We calculated the gap between filled and empty levels and maximum atomic spin moment of 7 tin-doped crystals that contain oxygen. The method was r2SCAN+D3(BJ)-ATM, and the program was the unnamed code.

| crystal | crystal structure | defect | gap between filled and empty levels (eV) | max. spin moment of an atom (μB) |
|---|---|---|---|---|
| LaVO4 | P2_1/c | Sn-doped, cell of 24 atoms | 1.12 | 0.71 |
| Na3InP2O8 | C2/m | Sn-doped, cell of 56 atoms | 1.06 | 0.70 |
| LaTaO4 | Cmc2_1 | Sn-doped, cell of 24 atoms | 0.83 | 0.66 |
| NbAlO4 | C2/m | Sn-doped, cell of 36 atoms | 0.33 | 0.34 |
| YAlO3 | Pnma | Sn-doped, cell of 40 atoms | 0.47 | 0.24 |
| LiNbO3 | R-3 | Sn-doped, cell of 40 atoms | 0.00 | 0.22 |
| Na3VO4 | I-42m | Sn-doped, cell of 32 atoms | 0.00 | 0.20 |

In most cases, a crystal with a larger maximum atomic spin moment also has a larger gap between filled and empty levels. This is a tendency, not a law. Among the departures from this tendency is Sn-doped NbAlO4. Its maximum atomic spin moment of 0.34 μB exceeds the 0.24 μB of Sn-doped YAlO3, whereas its gap between filled and empty levels (0.33 eV) is smaller than the 0.47 eV found for Sn-doped YAlO3.